Volume per atom, band gap, maximum zone-centre phonon frequency without LO shift and minimum optical phonon frequency of crystals that contain fluorine

The table below covers 8 crystals that contain fluorine and gives the volume per atom, band gap, maximum zone-centre phonon frequency without LO shift and minimum optical phonon frequency of each. r2SCAN+D3(BJ) calculations in the unnamed code supply every value.

| crystal | volume per atom (Å³) | band gap (eV) | max. phonon at Γ, no LO shift (cm⁻¹) | min. optical phonon at Γ (cm⁻¹) |
|---|---|---|---|---|
| H6C14SN2OF2 (P-1) | 10.95 | 0.351 | 3209 | 48 |
| SnBr2F2 (Cmmm) | 27.59 | 1.857 | 433 | 58 |
| C11F7 (C2/m) | 12.09 | 2.346 | 2294 | 25 |
| C4S3F4 (P-1) | 15.78 | 2.403 | 1531 | 37 |
| BaClF (P4/nmm) | 23.09 | 5.931 | 289 | 83 |
| HfZnF6 (R-3) | 13.75 | 6.905 | 645 | 112 |
| SrCa2F6 (I4/mmm) | 14.17 | 7.771 | 417 | 107 |
| Cs2SiF6 (Fm-3m) | 19.08 | 8.203 | 721 | 69 |

A larger volume per atom generally goes with a lower maximum zone-centre phonon frequency without LO shift in this table. Compare C4S3F4 with HfZnF6: C4S3F4 has a larger volume per atom (15.78 Å³ against 13.75 Å³), and still its maximum zone-centre phonon frequency without LO shift is higher (1531 cm⁻¹ against 645 cm⁻¹). The table's largest volume per atom belongs to SnBr2F2 (27.59 Å³), its smallest to H6C14SN2OF2 (10.95 Å³). Averaged over the 3 crystals that contain carbon, the volume per atom comes to 12.94 Å³. The other crystals give a mean of 19.54 Å³.